Computed longitudinal speed of sound, formation energy and transverse speed of sound for crystals of space group Cm

The table covers 9 crystals of space group Cm. Each row gives the longitudinal speed of sound, formation energy and transverse speed of sound as calculated with PET-MAD-S 1.6+D3(BJ) in UPET.

```
crystal     longitudinal speed of sound (km/s)  formation energy (eV/atom)  transverse speed of sound (km/s)
Sc4AlGa3N8                                8.93                     -1.4248                              5.18
Al2Ga2InP5                                6.15                     -0.5575                              3.50
ZnCd2Te3                                  3.33                     -0.5424                              1.66
AlGa3P2N2                                 6.95                     -0.5241                              4.00
Al4SbAs2P                                 5.67                     -0.4910                              3.22
AlGaIn4As6                                4.33                     -0.4100                              2.36
In3AsP2                                   4.48                     -0.3541                              2.37
Al2B3As2P3                                7.75                     -0.2500                              4.75
Al2B3As5                                  6.58                     -0.1264                              4.02
```

Of all entries, Al2B3As5 has the highest formation energy (-0.1264 eV/atom), while the formation energy of Sc4AlGa3N8 is lowest (-1.4248 eV/atom). I could not find a consistent link between the longitudinal speed of sound and the formation energy in these data. Averaged over the 5 entries that contain arsenic, the formation energy is -0.3263 eV/atom. The remaining crystals average -0.7622 eV/atom.